Calculated lattice parameter a and Poisson's ratio of crystals of the ReO3 type

All entries in the table come from PBEsol calculations in VASP and give the lattice parameter a and Poisson's ratio of 12 crystals of the ReO3 type.

```
crystal	a (Å)	Poisson's ratio
Au3N	4.24	0.4081
BiF3	4.52	0.3462
WSe3	4.89	0.3328
InF3	4.15	0.3305
YF3	4.33	0.3290
WS3	4.64	0.3235
ScF3	4.03	0.3093
OsO3	3.75	0.2880
ReO3	3.77	0.2852
MoO3	3.79	0.2787
WO3	3.81	0.2751
TcO3	3.72	0.2741
```

The Poisson's ratio is usually higher where the lattice parameter a is larger. The trend does not hold for WS3 and Au3N, among others: WS3 has the larger lattice parameter a of the two (4.64 Å against 4.24 Å) but a lower Poisson's ratio (0.3235 against 0.4081). The highest Poisson's ratio in the table belongs to Au3N (0.4081), the lowest Poisson's ratio to TcO3 (0.2741).